Calculated quantities: lattice parameter a and Debye temperature. Set: 13 crystals of space group P31m that contain phosphorus. Method: PBE. Program: unnamed code.

| crystal | a (Å) | elastic Debye temperature (K) |
|---|---|---|
| In6Sb2AsP3 | 7.5974 | 231.58 |
| In6SbAs2P3 | 7.5081 | 242.81 |
| Al3In3Sb2As3P | 7.4191 | 272.77 |
| Al3In3SbAs3P2 | 7.2625 | 296.45 |
| AlGa2In3As3P3 | 7.1255 | 300.61 |
| Al2GaIn3As3P3 | 7.1199 | 313.49 |
| Ga5InAs3P3 | 6.9546 | 342.79 |
| Al5GaAs3P3 | 6.8643 | 424.34 |
| Al5GaP6 | 6.7322 | 507.81 |
| Al6As3P2N | 6.6246 | 463.67 |
| Ga6P5N | 6.5257 | 443.42 |
| Ga6PN5 | 5.7679 | 561.08 |
| B6P5N | 5.3672 | 1127.88 |

On the whole, Debye temperature decreases as lattice parameter a increases. Entries with a larger lattice parameter a mostly show a lower Debye temperature. The tendency does not hold for Al5GaP6 compared with Ga6P5N. Although the lattice parameter a of Al5GaP6 is larger (6.7322 Å against 6.5257 Å), its Debye temperature, 507.81 K, is higher than the 443.42 K of Ga6P5N. The 9 crystals that contain arsenic have a mean Debye temperature of 320.95 K. The others have a mean of 660.05 K. Synthesizability is outside the scope of these calculations, and some of the crystals exist only on paper.